### Table of band gap and ionisation energy for films that contain oxygen

The following table gives the band gap and ionisation energy for 7 films that contain oxygen. The values are results of vdW-DF3-opt1 calculations run in Quantum ESPRESSO. Structural relaxation had been performed separately, with HSE06, before the values reported here were computed.

| crystal | crystal structure | film | band gap (eV) | ionisation energy (eV) |
|---|---|---|---|---|
| TiO2(110) | Pbcn | 10.5 Å | 2.68 | 7.446 |
| MgTiO3(11-20) | R3c | 5.1 Å | 3.44 | 6.872 |
| HfGeO4(101) | I4_1/a | 13.2 Å | 3.32 | 6.372 |
| InBiO3(11-20) | R3c | 11.7 Å | 2.43 | 6.333 |
| Pb3O4(100) | Pbam | 17.0 Å | 1.34 | 6.224 |
| Zn2GaNO2(100) | Cmc2_1 | 4.8 Å | 1.56 | 5.647 |
| Bi2SO2(001) | Pnnm | 7.6 Å | 1.70 | 5.178 |

Among the entries, MgTiO3(11-20) has the largest band gap, at 3.44 eV, and Pb3O4(100) has the smallest band gap, at 1.34 eV. Ordering the crystals by band gap shows that the ionisation energy mostly follows. Those with a larger band gap usually have a higher ionisation energy. A counterexample is provided by Bi2SO2(001) and Pb3O4(100). The former has the larger band gap, 1.70 eV as opposed to 1.34 eV, but the lower ionisation energy, 5.178 eV as opposed to 6.224 eV.